For 11 crystals that contain sulfur, the formation energy and volume per atom were calculated with PBE using CP2K 2026.2. The results are collected in the following table.

| crystal | structure | formation energy (eV/atom) | volume per atom (Å³) |
|---|---|---|---|
| Cd5HgTe3S3 | P3m1 | -0.44 | 31.589 |
| Pb10TeSeS8 | P-1 | -0.55 | 28.534 |
| ZnCd3Se2S2 | Pm | -0.66 | 26.446 |
| MgCd2SnS4 | Pmm2 | -0.69 | 29.752 |
| Zn4Se3S | Pm | -0.72 | 22.807 |
| Ti2RuSeS2 | C2 | -0.86 | 15.734 |
| K2NbAgS4 | Fddd | -1.05 | 29.123 |
| Sr2CaReS6 | I4/m | -1.22 | 23.884 |
| BaSrCaReS6 | I-4 | -1.26 | 24.573 |
| Zr2HfTiS8 | P-42m | -1.33 | 20.099 |
| Zr2Hf4CS5 | Cm | -1.36 | 16.881 |

A higher formation energy mostly goes together with a larger volume per atom in this table. The tendency does not hold for Ti2RuSeS2 and BaSrCaReS6: with -0.86 eV/atom the formation energy of Ti2RuSeS2 is higher than the -1.26 eV/atom of BaSrCaReS6, while the volume per atom of Ti2RuSeS2, 15.734 Å³, is smaller than that of BaSrCaReS6, 24.573 Å³.